Computed densities of states near the Fermi level for a set of crystals that contain sulfur

For 19 crystals that contain sulfur, the densities of states near the Fermi level were calculated with LAK in VASP 6.6.1, and the table gathers the results. These calculations start from structures that had already been relaxed with PBEsol. The mean atomic mass column is read off the formula, not computed in the runs.

```
crystal           mean atomic mass (u)  DOS within 0.2 eV of the Fermi level (states/eV per atom)
NaNiS2 (C2/c)                    36.45                                                      0.546
V3S2 (R32)                       43.39                                                      1.044
CoNiS2 (P-3m1)                   45.44                                                      0.657
Ti2FeSeS3 (Cm)                   46.68                                                      0.517
Ni3S2 (R32)                      48.04                                                      0.400
NiGeS2 (P-3m1)                   48.86                                                      0.621
Nb2CS (P6_3/mmc)                 57.47                                                      0.384
MnReS4 (P2/m)                    61.56                                                      0.266
Cd2Cu2SeS3 (Cm)                  65.88                                                      0.517
TaCuS3 (Amm2)                    68.14                                                      0.326
AlAuS2 (R3m)                     72.02                                                      0.126
InS (NiAs type)                  73.44                                                      0.324
CdSnS2 (P4/mmm)                  73.81                                                      0.137
TaSO (Pmn2_1)                    76.34                                                      0.439
PtS2 (Pnnm)                      86.40                                                      0.281
Cd4As2S (P3m1)                   90.22                                                      0.056
HfGeS (P4/nmm)                   94.39                                                      0.107
Cd2TeS (P4/mmm)                  96.12                                                      0.102
HgS (P3_121)                    116.33                                                      0.228
```

Crystals with a higher density of states near the Fermi level tend to have a lower mean atomic mass. One pair that goes against it is TaSO and MnReS4. Although TaSO has the higher density of states near the Fermi level, 0.439 states/eV per atom compared with 0.266 states/eV per atom, its mean atomic mass of 76.34 u is higher than the 61.56 u of MnReS4. PtS2 and AlAuS2 likewise do not follow the rule. The density of states near the Fermi level of PtS2 is 0.281 states/eV per atom and thus higher than that of AlAuS2 at 0.126 states/eV per atom, whereas the mean atomic mass of PtS2, 86.40 u, is higher than that of AlAuS2, 72.02 u. Averaged over the 4 crystals that contain nickel, the density of states near the Fermi level comes to 0.556 states/eV per atom. For the others it is 0.324 states/eV per atom. Of all the crystals listed, V3S2 has the highest density of states near the Fermi level (1.044 states/eV per atom) and Cd4As2S the lowest density of states near the Fermi level (0.056 states/eV per atom).